Calculations with PBE in Quantum ESPRESSO provided the density of states near the Fermi level and surface energy of 16 films with (001) faces, which are presented in the following table.

<table>
<tr><th>crystal</th><th>crystal structure</th><th>film</th><th>DOS within 0.2 eV of the Fermi level (states/eV per atom)</th><th>surface energy (J/m²)</th></tr>
<tr><td>NaHg(001)</td><td>Cmcm</td><td>10.7 Å</td><td>0.368</td><td>0.23</td></tr>
<tr><td>MgPb(001)</td><td>C2/m</td><td>10.7 Å</td><td>0.506</td><td>0.37</td></tr>
<tr><td>AuSn4(001)</td><td>Ccce</td><td>13.3 Å</td><td>0.573</td><td>0.45</td></tr>
<tr><td>BaZn2(001)</td><td>Imma</td><td>8.2 Å</td><td>0.791</td><td>0.55</td></tr>
<tr><td>YS(001)</td><td>rock salt</td><td>11.1 Å</td><td>0.517</td><td>0.58</td></tr>
<tr><td>CuAuSn2(001)</td><td>Pnnm</td><td>6.5 Å</td><td>0.707</td><td>0.73</td></tr>
<tr><td>Ga2Ni3Sn2(001)</td><td>C2/m</td><td>14.7 Å</td><td>0.399</td><td>0.80</td></tr>
<tr><td>CuAsS(001)</td><td>Pnma</td><td>10.9 Å</td><td>0.431</td><td>0.89</td></tr>
<tr><td>CoAs(001)</td><td>Pnma</td><td>8.8 Å</td><td>0.510</td><td>1.08</td></tr>
<tr><td>Hf2TiN3(001)</td><td>I4/mmm</td><td>20.2 Å</td><td>0.364</td><td>1.15</td></tr>
<tr><td>HfN(001)</td><td>rock salt</td><td>20.4 Å</td><td>0.327</td><td>1.42</td></tr>
<tr><td>Cu2Rh(001)</td><td>I4/mmm</td><td>21.8 Å</td><td>1.137</td><td>1.58</td></tr>
<tr><td>TaSi2(001)</td><td>Fddd</td><td>10.8 Å</td><td>0.663</td><td>2.23</td></tr>
<tr><td>TiNiSi(001)</td><td>Pnma</td><td>14.1 Å</td><td>0.702</td><td>2.62</td></tr>
<tr><td>ZrTi2N3(001)</td><td>Immm</td><td>4.6 Å</td><td>0.540</td><td>2.88</td></tr>
<tr><td>TaNb2C3(001)</td><td>Immm</td><td>19.0 Å</td><td>0.419</td><td>3.01</td></tr>
</table>

For the crystals listed, surface energy and density of states near the Fermi level appear to be unrelated, at least in any clear way. The 3 crystals that contain copper have a mean density of states near the Fermi level of 0.758 states/eV per atom, compared with 0.514 states/eV per atom for the remaining ones. Among the crystals in the table, Cu2Rh(001) has the highest density of states near the Fermi level, at 1.137 states/eV per atom, and HfN(001) has the lowest density of states near the Fermi level, at 0.327 states/eV per atom.